**Computed elastic constant C11, shear modulus and minimum optical phonon frequency of crystals that contain vanadium**

The following table covers 11 crystals that contain vanadium and gives their elastic constant C11, shear modulus and minimum optical phonon frequency as calculated with r2SCAN in the unnamed code.

| crystal | structure | C11 (GPa) | shear modulus (GPa) | min. optical phonon at Γ (cm⁻¹) |
|---|---|---|---|---|
| V2WCN2 | P3m1 | 677.7 | 266.2 | 183.89 |
| Ta3VN4 | P-6m2 | 664.8 | 254.6 | 105.06 |
| Ta2VN3 | P-6m2 | 658.4 | 253.7 | 131.50 |
| Ti2VC2N | I4mm | 581.9 | 211.9 | 236.43 |
| VWC | I-4m2 | 572.3 | 123.9 | 117.77 |
| VWC2 | P-3m1 | 559.0 | 215.1 | 188.45 |
| Nb2VCN2 | P-6m2 | 551.1 | 191.2 | 158.78 |
| HfV3N4 | P4/mmm | 497.6 | 157.0 | -139.92 |
| ZrVWC2 | R3m | 436.3 | 143.1 | 116.20 |
| HfVB2 | P4/mmm | 339.6 | 119.1 | 192.07 |
| V2MnCoBi2 | R3m | 190.1 | 36.7 | 88.70 |

The minimum optical phonon frequency ranges from -139.92 cm⁻¹ for HfV3N4 up to 236.43 cm⁻¹ for Ti2VC2N. We see no clear trend linking the minimum optical phonon frequency to the elastic constant C11 in these data. The mean minimum optical phonon frequency is 166.92 cm⁻¹ over the 6 crystals that contain carbon and 75.48 cm⁻¹ over the others. With a minimum optical phonon frequency of 188.45 cm⁻¹ for VWC2 and 192.07 cm⁻¹ for HfVB2, the two match closely, yet their elastic constants C11 differ clearly: 559.0 GPa against 339.6 GPa.

Read negative entries in this phonon table as imaginary frequencies. Where one appears, the structure does not hold as a stable form.